The density and minimum direct gap of crystals of space group P-3m1 from calculation

For 7 crystals of space group P-3m1, the density and minimum direct gap were computed with the unnamed code using PBEsol. The values are collected in the table below. As for the mean atomic mass, it follows from the formula alone and is not a product of the calculations.

| crystal | mean atomic mass (u) | density (g/cm³) | minimum direct gap (eV) |
|---|---|---|---|
| ZrSiO4 | 31 | 2.3 | 4.06 |
| K2GeF6 | 29 | 3.4 | 6.10 |
| MgZnO2 | 30 | 5.3 | 1.92 |
| MgSc2HfO6 | 39 | 5.4 | 3.44 |
| InAlN2 | 42 | 5.6 | 1.50 |
| Zr2TiO6 | 36 | 5.9 | 2.08 |
| Sb2O3 | 58 | 6.9 | 0.72 |

Crystals with a higher density tend to have a higher mean atomic mass as well. A comparison of K2GeF6 with ZrSiO4 runs the other way. With 3.4 g/cm³ against 2.3 g/cm³, the density of K2GeF6 is higher, while its mean atomic mass, 29 u against 31 u, is lower. Of the two, ZrSiO4 has both the heavier atoms and the lower density. The volume per atom resolves this: 22.481 Å³ for ZrSiO4, 14.263 Å³ for K2GeF6. With density defined as mass over volume per atom, the larger room per atom in ZrSiO4 accounts for the difference.